For this table I ran MACE with MACE-MPA-0 on 6 crystals that contain aluminium and took their elastic constant C13 and transverse speed of sound from the output.

| crystal | structure | C13 (GPa) | transverse speed of sound (km/s) |
|---|---|---|---|
| HfCrAlN3 | I4mm | 166.71 | 3.67 |
| TaAl5Rh4 | P4/mmm | 155.08 | 3.35 |
| Sc2AlGa2N5 | R-3m | 93.00 | 4.61 |
| ZnAl4Ni | I422 | 66.25 | 3.12 |
| AlInSbP | P-4m2 | 46.74 | 2.41 |
| AlGa5SbAs5 | P3m1 | 32.58 | 2.46 |

I get the highest elastic constant C13 for HfCrAlN3 (166.71 GPa) and the lowest elastic constant C13 for AlGa5SbAs5 (32.58 GPa). There is a loose tendency for crystals with a higher transverse speed of sound to have a higher elastic constant C13 too. Sc2AlGa2N5 and HfCrAlN3 don't fit the trend. Although Sc2AlGa2N5 has the higher transverse speed of sound (4.61 km/s versus 3.67 km/s), its elastic constant C13 is lower: 93.00 GPa against 166.71 GPa.